Below are 12 crystals of space group Fmm2 with their formation energy and mean nearest-neighbour distance. Each value was computed in SIESTA at the PBEsol level.

```
crystal	formation energy (eV/atom)	mean nearest-neighbour distance (Å)
Al2Ga2BiAs3	-0.2403	2.50
Na3SbAs2I2	-0.5220	2.90
In4Te2SeS	-0.3445	2.85
ScAl3Ga4P8	-0.4982	2.39
Mg6BiSbAs2	-0.3770	2.75
TiTaAl9W	-0.3114	2.68
Ga3InAs2N2	-0.1540	2.16
GaIn3As2N2	-0.0439	2.22
Li2Ga2Te3Se	-0.6301	2.55
In2Ag2TeSe3	-0.2625	2.63
Al2NiCu2Rh3	-0.2921	2.56
In2AgSn2	0.0599	3.01
```

The formation energy and the mean nearest-neighbour distance show no clear relation in this table.